The table lists the band gap, density and mean nearest-neighbour distance of 10 crystals of space group P6_3mc that contain tellurium, calculated with PBE in GPAW.

```json
[
  {"crystal": "K6CdTe4", "band gap (eV)": 1.672, "density (g/cm³)": 3.123, "mean nearest-neighbour distance (Å)": 3.2393},
  {"crystal": "K6HgTe4", "band gap (eV)": 1.365, "density (g/cm³)": 3.433, "mean nearest-neighbour distance (Å)": 3.2509},
  {"crystal": "Zn2TeS", "band gap (eV)": 0.292, "density (g/cm³)": 4.904, "mean nearest-neighbour distance (Å)": 2.4408},
  {"crystal": "K6ZnTe4", "band gap (eV)": 1.625, "density (g/cm³)": 3.058, "mean nearest-neighbour distance (Å)": 3.1724},
  {"crystal": "HgZnTe2", "band gap (eV)": 0.000, "density (g/cm³)": 6.580, "mean nearest-neighbour distance (Å)": 2.7240},
  {"crystal": "Zn3Te2Se", "band gap (eV)": 0.564, "density (g/cm³)": 5.357, "mean nearest-neighbour distance (Å)": 2.5753},
  {"crystal": "CaGa2GeTe", "band gap (eV)": 0.000, "density (g/cm³)": 4.639, "mean nearest-neighbour distance (Å)": 2.7111},
  {"crystal": "Cd4Te3Se", "band gap (eV)": 0.566, "density (g/cm³)": 5.526, "mean nearest-neighbour distance (Å)": 2.7517},
  {"crystal": "Cd3Te2Se", "band gap (eV)": 0.287, "density (g/cm³)": 5.508, "mean nearest-neighbour distance (Å)": 2.7656},
  {"crystal": "K6MgTe4", "band gap (eV)": 1.984, "density (g/cm³)": 2.820, "mean nearest-neighbour distance (Å)": 3.2195}
]
```

The series K6ZnTe4 1.625 eV, K6CdTe4 1.672 eV, K6HgTe4 1.365 eV differs only in one element, taken from successive rows of the same group. The band gap does not follow a steady trend along it. On the whole, the crystals whose band gap is larger are those whose density is lower. The trend does not hold everywhere. Compared with CaGa2GeTe, Cd4Te3Se has a larger band gap (0.566 eV against 0.000 eV), but its density is higher (5.526 g/cm³ against 4.639 g/cm³). Taking the 4 crystals that contain potassium as a group, their mean band gap is 1.661 eV. The remaining crystals average 0.285 eV.